# Band gaps of crystals that contain zinc

Below you'll find band gaps of 7 crystals that contain zinc, as calculated with rSCAN in GPAW. Before these runs, all structures were relaxed with PBEsol. The column for mean atomic mass doesn't depend on the calculations at all, only on the formula.

```
crystal            band gap (eV)  mean atomic mass (u)
MgZnAl4O8 (F-43m)           5.15                 23.26
ZnS (P6_3mc)                2.82                 48.72
MgZnO2 (P4/mmm)             2.31                 30.42
Zn3CdTe4 (Pm)               1.56                102.37
MgZnCd2Se4 (P3m1)           1.54                 78.80
Zn2CdTe3 (P3m1)             1.40                104.33
HfZnCu2 (Heusler)           0.00                 92.74
```

In general, a higher mean atomic mass goes with a smaller band gap in this table. ZnS goes against this: its mean atomic mass is higher than that of MgZnO2 (48.72 u against 30.42 u), yet its band gap is larger, 2.82 eV against 2.31 eV. For HfZnCu2 the band gap is 0.00 eV, the smallest in the set, whereas MgZnAl4O8 reaches 5.15 eV, the largest.